Here we give the maximum gap near the Fermi level and distance to the site's neighbours of 12 point defects in crystals that contain oxygen. The values come from PBE calculations in Quantum ESPRESSO 7.5.

```
crystal,crystal structure,defect,max. gap near the Fermi level (eV),mean distance to neighbours (Å)
NaNO3,R32,"P-doped, cell of 45 atoms",2.873,1.494
SrGePbO4,P2_12_12_1,"N-doped, cell of 28 atoms",2.155,1.862
TiO2,I4_1/amd,"25% N, +2.4% biaxial strain in the (001) plane",0.775,1.992
HfTi3O8,P-4m2,16.7% Nb,2.249,1.999
MgZn2O3,P3m1,8.33% Cu,0.443,2.015
ZnO,rock salt,"Sb-doped, cell of 54 atoms",0.666,2.287
SiGeN2O,Cm,"Cl-doped, cell of 30 atoms",2.714,2.336
ZrO2,P4_2/nmc,"La-doped, cell of 24 atoms",4.033,2.405
BaTiO3,Amm2,5.56% Cl,1.948,2.422
CdO,rock salt,"H-doped, cell of 32 atoms",0.438,2.428
BiFeO3,R3c,"Pb-doped, cell of 30 atoms",0.373,2.572
Ba2SrZr3O9,P-3m1,"Cs-doped, cell of 30 atoms",3.288,3.046
```

The distance to the site's neighbours does not follow the maximum gap near the Fermi level in any clear way here. The maximum gap near the Fermi level is largest for La-doped ZrO2 (4.033 eV) and smallest for Pb-doped BiFeO3 (0.373 eV).